Below are 9 crystals of space group P3m1 with their mean nearest-neighbour distance and elastic constant C33, each calculated in tblite 0.8.0 using GFN1-xTB.

| crystal | mean nearest-neighbour distance (Å) | C33 (GPa) |
|---|---|---|
| Al2InAsP4 | 2.42 | 114 |
| TaWMo2S8 | 2.44 | 89 |
| TaSi4C5 | 1.94 | 377 |
| NbW2MoS8 | 2.43 | 89 |
| Ga5BAs6 | 2.38 | 131 |
| In3TlAs4 | 2.64 | 88 |
| GaIn2P3 | 2.50 | 129 |
| TaSi3C4 | 1.94 | 369 |
| Al4GaInP6 | 2.41 | 132 |

Of all entries, In3TlAs4 shows the lowest elastic constant C33, 88 GPa, and TaSi4C5 the highest elastic constant C33, 377 GPa. Crystals with a higher elastic constant C33 tend to have a smaller mean nearest-neighbour distance.

Compare GaIn2P3 with NbW2MoS8: the elastic constant C33 of GaIn2P3 is higher at 129 GPa (against 89 GPa), but its mean nearest-neighbour distance of 2.50 Å is larger than the 2.43 Å of NbW2MoS8. The mean elastic constant C33 is 278 GPa for the 3 crystals that contain tantalum and 114 GPa for all others.